Computed density, formation energy and mean nearest-neighbour distance of crystals that contain cobalt

Calculated values (revPBE, SIESTA) of the density, formation energy and mean nearest-neighbour distance are listed for 8 crystals that contain cobalt. Unlike the other columns, the mean atomic mass is not a result of the calculations but of the formula.

| crystal | structure | density (g/cm³) | formation energy (eV/atom) | mean atomic mass (u) | mean nearest-neighbour distance (Å) |
|---|---|---|---|---|---|
| FeCoF4 | Cmmm | 4.159 | −1.893 | 31.80 | 2.057 |
| CoNi4Si10 | R-3m | 4.694 | −0.330 | 38.30 | 2.346 |
| Co3NiSi3Ge | Pm | 6.554 | −0.373 | 49.05 | 2.308 |
| V12FeCoNi2 | Fm-3 | 6.788 | −0.167 | 52.72 | 2.403 |
| Co3IrSi4 | R3 | 8.460 | −0.546 | 60.17 | 2.361 |
| TiCo4Mo | F-43m | 8.556 | −0.069 | 63.26 | 2.483 |
| VCo4Mo | C2/m | 8.747 | 0.011 | 63.77 | 2.532 |
| Ta4Co7Cu | C2/m | 12.740 | −0.134 | 99.99 | 2.514 |

In most cases, the crystal with the larger mean nearest-neighbour distance also has the higher mean atomic mass. An exception: the mean nearest-neighbour distance of CoNi4Si10 is larger than that of Co3NiSi3Ge (2.346 Å against 2.308 Å), but its mean atomic mass is lower (38.30 u against 49.05 u).

The mean nearest-neighbour distance of VCo4Mo, 2.532 Å, is close to that of Ta4Co7Cu, 2.514 Å. Their mean atomic masses, 63.77 u and 99.99 u, are not. Range of the mean nearest-neighbour distance: from 2.057 Å for FeCoF4 to 2.532 Å for VCo4Mo.